This table collects calculated densities of states near the Fermi level for 8 crystals that contain antimony, obtained with PBEsol+D3(BJ) in GPAW. These calculations start from structures relaxed with another method, PBE. Mean atomic masses are taken from the formulas, while all other values are calculated.

| crystal | structure | mean atomic mass (u) | DOS within 0.2 eV of the Fermi level (states/eV per atom) |
|---|---|---|---|
| NaSb | P6_3/mmc | 72 | 0.8 |
| NaSb | zinc blende | 72 | 2.0 |
| NaSb | NiAs type | 72 | 0.5 |
| Ga2SbAs3 | Imm2 | 81 | 0.2 |
| Na4Hg2SbAs | Amm2 | 86 | 0.3 |
| GaInSbAs | P3m1 | 95 | 0.1 |
| GaSb | P4/mmm | 96 | 0.4 |
| Ga2TlSb3 | I-4m2 | 118 | 0.1 |

Crystals with a higher mean atomic mass mostly have a lower density of states near the Fermi level, though not without exception. Against this tendency, GaSb combines a higher mean atomic mass than Ga2SbAs3 (96 u against 81 u) with a density of states near the Fermi level that is higher (0.4 states/eV per atom against 0.2 states/eV per atom). A mean density of states near the Fermi level of 0.9 states/eV per atom holds for the 4 crystals that contain sodium, and a mean of 0.2 states/eV per atom for all others.